Here we gather the calculated elastic constant C13 and lattice parameter a of 6 crystals of space group I-4m2. Every value was obtained with CHGNet 0.3.0 using the chgnet package.

| crystal | C13 (GPa) | a (Å) |
|---|---|---|
| Mg2Cd3Te5 | 35.07 | 4.622 |
| Mg2Cd3Se5 | 45.63 | 4.321 |
| Mg2Cd3S5 | 47.33 | 4.143 |
| TaVO4 | 91.49 | 3.925 |
| TiTaO4 | 92.77 | 3.930 |
| HfGeO4 | 149.97 | 3.858 |

The elastic constant C13 ranges from 35.07 GPa for Mg2Cd3Te5 up to 149.97 GPa for HfGeO4, so these two crystals mark the lowest and the highest elastic constant C13 in the table. If we order the crystals by elastic constant C13, we see that those with a higher elastic constant C13 mostly have a smaller lattice parameter a, though not in every case. Compare TiTaO4 with TaVO4: TiTaO4 has the higher elastic constant C13, 92.77 GPa against 91.49 GPa, while its lattice parameter a of 3.930 Å is larger than the 3.925 Å of TaVO4. A clear group trend appears in Mg2Cd3S5 47.33 GPa, Mg2Cd3Se5 45.63 GPa, Mg2Cd3Te5 35.07 GPa: as one element is exchanged for its heavier neighbour in the same group, the elastic constant C13 drops at every step. Grouping the table in two, the 3 crystals that contain cadmium reach a mean elastic constant C13 of 42.68 GPa, and the other crystals one of 111.41 GPa.